In the following table I have gathered the shear modulus, linear thermal expansion coefficient at 300 K and bulk modulus of 10 crystals of space group R-3m that contain boron, which were obtained from PBEsol calculations carried out in VASP 6.6.1.

| crystal | shear modulus (GPa) | linear thermal expansion at 300 K (×10⁻⁶/K) | bulk modulus (GPa) |
|---|---|---|---|
| Ti2AlB6 | 220 | 6 | 241.72 |
| Nb2VB6 | 223 | 6 | 298.84 |
| TiTa2B6 | 247 | 5 | 303.64 |
| Ti2VB6 | 260 | 5 | 275.18 |
| ZrAl2B6 | 125 | 9 | 201.86 |
| Lu2YB6 | 175 | 6 | 182.31 |
| TaNb2B6 | 224 | 6 | 308.52 |
| NbMo2B6 | 169 | 6 | 307.91 |
| Ti2TaB6 | 260 | 5 | 285.13 |
| Ti2NbB6 | 254 | 5 | 278.91 |

In this table, the shear modulus and the bulk modulus do not seem to be related in any clear way.